Point defects in crystals that contain selenium and their calculated gap between filled and empty levels and defect formation energy

Each of the 12 point defects in crystals that contain selenium in the table was calculated with PBE+D3(BJ) in GPAW 26.7.0, and the rows give the resulting gap between filled and empty levels and defect formation energy.

\begin{tabular}{lrrrr}
\hline
crystal & crystal structure & defect & gap between filled and empty levels (eV) & defect formation energy (eV) \\
\hline
CrWSe2S2 & P3m1 & W-on-Cr antisite, cell of 24 atoms & 0.26 & -0.3 \\
BiSb3Te4Se2 & R3m & Bi-on-Sb antisite (site 2 of 3), cell of 30 atoms & 0.17 & -0.3 \\
Sb2TeSe2 & R-3m & Se-on-Te antisite, cell of 35 atoms & 0.08 & -0.3 \\
GaInSe2 & P-6m2 & In-on-Ga antisite, cell of 32 atoms & 0.44 & 0.2 \\
ZnSnSe2 & R3m & Zn-on-Sn antisite, cell of 28 atoms & 0.62 & 0.2 \\
ZrHfSe3S & P3m1 & Se-on-S antisite, cell of 24 atoms & 0.16 & 0.5 \\
Sb4Te5Se & Pm & Se-on-Sb antisite (site 2 of 4), cell of 30 atoms & 0.00 & 1.1 \\
Sb4Te3Se3 & Pm & Se vacancy (site 5 of 6), cell of 39 atoms & 0.20 & 1.6 \\
BiSbSe2 & P3m1 & Se-on-Bi antisite (site 2 of 3), cell of 36 atoms & 0.00 & 1.8 \\
GaInTeSe & R3m & In vacancy, +1\% biaxial strain in the (0001) plane, cell of 27 atoms & 0.00 & 2.1 \\
BiSe & P-3m1 & Bi vacancy (site 3 of 3), cell of 35 atoms & 0.00 & 2.3 \\
WSe2 & P6\_3/mmc & W vacancy, −4.5\% biaxial strain in the (0001) plane, cell of 23 atoms & 0.00 & 3.0 \\
\hline
\end{tabular}

As a rule, where the gap between filled and empty levels is larger, the defect formation energy is lower. The tendency does not hold for the Se vacancy in Sb4Te3Se3 compared with the Se-on-Te antisite in Sb2TeSe2. With 0.20 eV its gap between filled and empty levels is larger than the 0.08 eV of the Se-on-Te antisite in Sb2TeSe2, while its defect formation energy of 1.6 eV is higher than -0.3 eV. In these calculations the defects carry no charge. The energies assume that atoms are exchanged with the pure elements.